**On the mean nearest-neighbour distance, Fermi velocity and density of crystals that contain silver**

For 12 crystals that contain silver, the mean nearest-neighbour distance, Fermi velocity and density were calculated with PBE using SIESTA, and the results are gathered in the following table. Whereas the other quantities were calculated, the mean atomic mass is obtained directly from the formula of each crystal.

```
crystal  structure  mean atomic mass (u)  mean nearest-neighbour distance (Å)  mean Fermi velocity (×10⁵ m/s)  density (g/cm³)
LiZn2Ag    Heusler                 61.39                                 2.69                           12.59              6.8
AlNi2Ag      F-43m                 63.06                                 2.59                            5.34              7.9
Ni2CuAg    Heusler                 72.20                                 2.56                            1.85              9.3
Cu2AgRu       P3m1                 84.01                                 2.61                            4.16              9.9
Zn2CdAg    Heusler                 87.76                                 2.78                           15.38              8.8
CuAgPd2    Heusler                 96.06                                 2.71                            3.44             10.4
AgMo        P4/nmm                101.91                                 2.71                            3.75              9.8
InAg       WC type                111.34                                 3.02                           11.34              8.6
TlCdAg2       Pmm2                133.13                                 3.01                           10.09             10.4
AgW           Cmme                145.86                                 2.73                            5.46             14.3
AgAu       WC type                152.42                                 2.93                           13.29             14.0
AgIr3         Cmmm                171.13                                 2.74                            3.10             18.8
```

On the whole, crystals with a higher density also tend to have a higher mean atomic mass, although the tendency is not without exceptions. An exception can be seen in Cu2AgRu compared with InAg, since Cu2AgRu has a higher density (9.9 g/cm³ as opposed to 8.6 g/cm³) but a lower mean atomic mass (84.01 u as opposed to 111.34 u). Since density is the mean atomic mass divided by the volume per atom, the larger room taken by each atom in InAg, 21.419 Å³ against 14.062 Å³ for Cu2AgRu, makes it the less dense of the two despite its heavier atoms. Of all the crystals listed, AgIr3 shows the highest density (18.8 g/cm³), while the lowest density belongs to LiZn2Ag (6.8 g/cm³).